Listed here are 19 films that contain oxygen together with their ionisation energy, surface energy, electron affinity and band gap. The values were computed with LDA in Quantum ESPRESSO.

| crystal | crystal structure | film | ionisation energy (eV) | surface energy (J/m²) | electron affinity (eV) | band gap (eV) |
|---|---|---|---|---|---|---|
| LiGaO2(11-20) | R-3m | 8.7 Å | 6.235 | 1.883 | 3.511 | 2.7 |
| GeO2(0001) | P3_221 | 7.5 Å | 8.463 | 1.013 | 5.566 | 2.9 |
| NbBO4(110) | I4_1/amd | 8.7 Å | 8.174 | 1.811 | 5.400 | 2.8 |
| ScInO3(11-20) | R3c | 5.4 Å | 6.272 | 1.427 | 4.092 | 2.2 |
| SiGeO4(100) | P-42_1m | 8.5 Å | 8.686 | 1.460 | 5.584 | 3.1 |
| RbScO2(11-20) | R-3m | 4.8 Å | 3.723 | 1.247 | 1.636 | 2.1 |
| HfTiO4(010) | Pc | 4.9 Å | 8.090 | 1.051 | 4.623 | 3.5 |
| Li3AlGa2O6(100) | C2/m | 8.6 Å | 5.517 | 1.901 | 3.358 | 2.2 |
| Sr2ZrTiO6(100) | I4/m | 11.1 Å | 6.490 | 1.290 | 3.425 | 3.1 |
| MgSiO3(001) | Pnma | 4.8 Å | 6.337 | 1.564 | 2.909 | 3.4 |
| CdSnO3(0001) | R-3 | 19.7 Å | 6.667 | 0.735 | 5.241 | 1.4 |
| Na2SO4(010) | Fddd | 7.1 Å | 6.688 | 0.570 | 2.244 | 4.4 |
| TiO2(110) | rutile | 9.6 Å | 7.720 | 1.071 | 6.266 | 1.5 |
| LaYO3(001) | C2/m | 22.9 Å | 5.333 | 0.928 | 1.736 | 3.6 |
| InHO2(100) | Pmn2_1 | 4.9 Å | 6.343 | 1.571 | 4.780 | 1.6 |
| HfSnO4(100) | Cmmm | 13.4 Å | 7.762 | 1.221 | 6.291 | 1.5 |
| Li2NbBiO6(11-20) | R-3 | 5.1 Å | 7.038 | 1.112 | 5.816 | 1.2 |
| TaNbO5(100) | Pmn2_1 | 9.5 Å | 6.440 | 0.977 | 4.365 | 2.1 |
| RbLiO(11-20) | P6_3/mmc | 6.8 Å | 2.292 | 0.625 | 1.133 | 1.2 |

A larger electron affinity mostly goes together with a higher ionisation energy in this table. One departure from this concerns ScInO3(11-20) and Na2SO4(010). Although the electron affinity of ScInO3(11-20) is larger, at 4.092 eV against 2.244 eV, its ionisation energy is lower, at 6.272 eV against 6.688 eV. Of all entries, HfSnO4(100) has the largest electron affinity (6.291 eV) and RbLiO(11-20) the smallest (1.133 eV).